Band gaps of crystals of space group F-43m that contain oxygen: calculated values

The table lists the calculated band gaps of 9 crystals of space group F-43m that contain oxygen, obtained at the PBEsol level with ABINIT 10.8.3. The column of mean atomic masses derived from the formulas, not from the calculations.

| crystal | mean atomic mass (u) | band gap (eV) |
|---|---|---|
| Mg4TiSiO8 | 21.5 | 4.7 |
| ZnIn4CdO8 | 54.6 | 1.1 |
| MgIn4CdO8 | 51.7 | 1.4 |
| NaSrHfBiO6 | 59.4 | 1.6 |
| ZnCdRh4O8 | 51.2 | 0.7 |
| SrLiHfBiO6 | 57.8 | 1.7 |
| Al4NiPdO8 | 28.6 | 0.0 |
| SrCaHfSnO6 | 52.1 | 3.8 |
| Be4TeO7 | 23.0 | 1.4 |

In this table, the band gap and the mean atomic mass showed no clear relation to each other. At one end of the range was Mg4TiSiO8, with a band gap of 4.7 eV. At the other was Al4NiPdO8, with 0.0 eV.